Below are bulk modulus, formation energy and mean nearest-neighbour distance for 10 crystals of space group P-43m. The values come from PBE+D3(BJ) calculations run in SIESTA 5.4.2.

| crystal | bulk modulus (GPa) | formation energy (eV/atom) | mean nearest-neighbour distance (Å) |
|---|---|---|---|
| Zn3CdO4 | 154.72 | −1.441 | 2.0135 |
| CaZn3O4 | 106.33 | −1.935 | 2.0274 |
| Cd4SO3 | 89.59 | −0.932 | 2.2679 |
| Al4SbAs3 | 67.97 | −0.328 | 2.5062 |
| Cd4S3O | 66.31 | −0.764 | 2.3578 |
| Al4Sb3As | 57.71 | −0.159 | 2.5740 |
| Mg3Ag2S4 | 53.61 | −0.924 | 2.5361 |
| Mg3Ag2Se4 | 48.65 | −0.751 | 2.6496 |
| Mg3Ag2Te4 | 41.80 | −0.463 | 2.8121 |
| Na2Cd3Te4 | 31.19 | −0.438 | 2.8886 |

Na2Cd3Te4 has the largest mean nearest-neighbour distance in the table, 2.8886 Å. Zn3CdO4 has the smallest, 2.0135 Å. Crystals with a higher bulk modulus mostly have a smaller mean nearest-neighbour distance. Against the trend, Al4SbAs3 has a higher bulk modulus than Cd4S3O, 67.97 GPa against 66.31 GPa, and a mean nearest-neighbour distance that is larger, 2.5062 Å against 2.3578 Å. Only one element changes in the series Mg3Ag2S4 2.5361 Å, Mg3Ag2Se4 2.6496 Å, Mg3Ag2Te4 2.8121 Å. The mean nearest-neighbour distance rises at every step down the group.